# Results for the defect formation energy, maximum shift of a host atom and density of states near the Fermi level of point defects in crystals that contain phosphorus

We calculated the defect formation energy, maximum shift of a host atom and density of states near the Fermi level of 12 point defects in crystals that contain phosphorus with PBEsol, using VASP 6.6.1, and collected the results in the table below.

| crystal | crystal structure | defect | defect formation energy (eV) | max. shift of a host atom (Å) | DOS within 0.4 eV of the Fermi level (states/eV per atom) |
|---|---|---|---|---|---|
| NiMoP2 | P-3m1 | Ni-on-Mo antisite, +0.8% biaxial strain in the (0001) plane, cell of 36 atoms | 1.221 | 0.13 | 0.347 |
| In2SbP | R3m | Sb vacancy, cell of 27 atoms | 1.394 | 0.65 | 0.144 |
| KSrNbPO6 | F-43m | H interstitial, cell of 41 atoms | 1.677 | 0.38 | 0.315 |
| Ga2PN | P3m1 | N vacancy, cell of 35 atoms | 1.721 | 0.83 | 0.154 |
| Mg4PbAs2P2 | P4/mmm | Pb interstitial, cell of 37 atoms | 1.940 | 0.27 | 0.409 |
| InP | rock salt | In vacancy, cell of 31 atoms | 2.035 | 0.14 | 0.530 |
| AlGa2Sb2P | P3m1 | Sb vacancy (next to 3 Al and 1 Ga), cell of 23 atoms | 2.582 | 0.47 | 0.156 |
| ZrZn4As2P2 | P4/mmm | As vacancy (4-fold site), cell of 35 atoms | 2.872 | 0.32 | 0.262 |
| Al3Ga3PN5 | P3m1 | Al interstitial, cell of 37 atoms | 3.143 | 1.10 | 0.107 |
| TiOsP | P-62m | He interstitial, cell of 28 atoms | 3.156 | 0.32 | 0.553 |
| ScAl2P3 | P-6m2 | Al vacancy, cell of 23 atoms | 3.247 | 0.17 | 0.486 |
| Al4PN3 | P3m1 | Al vacancy (site 3 of 4), cell of 31 atoms | 4.702 | 0.44 | 0.182 |

- A higher density of states near the Fermi level was, as a rule, accompanied by a smaller maximum shift of a host atom.
- Against this tendency, the density of states near the Fermi level of the He interstitial in TiOsP (0.553 states/eV per atom) exceeded that of the Ni-on-Mo antisite in NiMoP2 (0.347 states/eV per atom), while the maximum shift of a host atom of the He interstitial in TiOsP, at 0.32 Å, was larger than that of the Ni-on-Mo antisite in NiMoP2, at 0.13 Å.
- The 3 crystals that contain gallium had a mean maximum shift of a host atom of 0.80 Å, compared with 0.31 Å for the others.
- The maximum shift of a host atom ranged from 0.13 Å for the Ni-on-Mo antisite in NiMoP2 to 1.10 Å for the Al interstitial in Al3Ga3PN5.